### A table of volume per atom and lattice parameter b for crystals of space group Pm that contain germanium

We calculated the volume per atom and lattice parameter b for 12 crystals of space group Pm that contain germanium, using CHGNet 0.3.0 in the chgnet package, and collected the results in the table that follows. We didn't calculate the mean atomic mass. You can read it off the chemical formula.

```
crystal,mean atomic mass (u),volume per atom (Å³),b (Å)
Si7Ge9,53.14,22.3,3.9444
ZrTi3Si2Ge2,54.53,16.3,3.7591
Pd2Pt2Si3Ge,94.99,15.7,3.6677
Mo2SiGe3,72.98,15.6,3.4766
Si3GeSnC3,38.95,14.1,3.2367
Ni3PdSi2Ge2,60.49,13.7,3.5151
Ni4SiGe3,60.09,13.3,3.5377
Si2Ge3SnN8,36.06,12.8,3.1096
SiGe5N8,35.95,12.4,3.1043
Si3Ge3N8,29.59,11.7,3.0344
Si5GeN8,23.22,11.0,2.9621
ZrSiGe2O8,32.71,10.1,2.9349
```

- Si7Ge9 comes out with the largest volume per atom in the table, 22.3 Å³, while ZrSiGe2O8 has the smallest, 10.1 Å³.
- There is a tendency here: where the volume per atom is larger, the lattice parameter b is usually larger too.
- Compare Mo2SiGe3 with Ni4SiGe3. The volume per atom is larger for Mo2SiGe3 (15.6 Å³ against 13.3 Å³), but the lattice parameter b of Mo2SiGe3 is smaller (3.4766 Å against 3.5377 Å).
- Averaged over the 4 crystals that contain nitrogen, the volume per atom is 12.0 Å³. For the remaining ones it is 15.1 Å³.